The mean nearest-neighbour distance, minimum direct gap and density shown here for 14 crystals that contain selenium were obtained by calculation, with optB88-vdW as the method and SIESTA 5.4.2 as the program. The mean atomic mass comes straight from the formula and is not an outcome of the calculations.

```
crystal	mean nearest-neighbour distance (Å)	minimum direct gap (eV)	mean atomic mass (u)	density (g/cm³)
MgSe (wurtzite)	2.60	2.8	52	3.176
Mg2Zn2SeS3 (Amm2)	2.43	2.2	44	3.214
Al2GeSe (I-42d)	2.50	1.3	51	3.424
Mg3HgSeS3 (P3m1)	2.51	0.9	56	3.710
Mg4Se3S (Pm-3m)	2.73	2.1	46	3.732
SiSe2 (Cc)	2.33	1.9	62	3.738
BaSe (rock salt)	3.32	2.6	108	4.906
Ga2TeSe (Cm)	2.54	0.4	87	4.988
Cd3Se2S (I-4m2)	2.63	0.6	88	5.137
ZnCdSe2 (R3m)	2.55	0.6	84	5.156
CdSe (wurtzite)	2.68	0.6	96	5.356
ScSbTe2Se (R3m)	2.90	0.4	100	5.644
Zn2HgSe2S (I-4m2)	2.45	0.5	87	6.067
PbSe (Cmcm)	2.89	0.9	143	7.859
```

- There is an inverse tendency here: a larger minimum direct gap usually comes with a lower density.
- PbSe does not fit this tendency: its minimum direct gap is larger than that of Ga2TeSe (0.9 eV against 0.4 eV), yet its density is higher (7.859 g/cm³ against 4.988 g/cm³).
- The mean minimum direct gap is 2.0 eV for the 4 crystals that contain magnesium and 1.0 eV for all the others.